**Computed work function, band gap and surface energy for films that contain sulfur**

Below are work function, band gap and surface energy of 8 films that contain sulfur, calculated with PBEsol using Quantum ESPRESSO.

```
crystal          crystal structure    film  work function (eV)  band gap (eV)  surface energy (J/m²)
V2SiS2N2(11-20)              P-6m2   7.5 Å               5.415          0.000                  1.761
NiS(10-10)               NiAs type   8.8 Å               5.389          0.000                  0.644
TaHgS2(11-20)                 R-3m   5.0 Å               5.170          0.000                  0.712
PtTeS(11-20)                  P3m1   5.8 Å               5.131          0.000                  0.892
PdSeS(001)                  P2_1/c  11.4 Å               5.059          0.000                  0.708
OsS2(100)                     Pnnm  13.5 Å               4.954          0.000                  2.353
TiCr2S4(001)                  C2/m  15.8 Å               4.801          0.000                  0.434
HfSiS(100)                  P4/nmm   5.3 Å               4.455          0.000                  1.953
```

Here the surface energy and the work function look unrelated. The highest surface energy belongs to OsS2(100) (2.353 J/m²) and the lowest to TiCr2S4(001) (0.434 J/m²).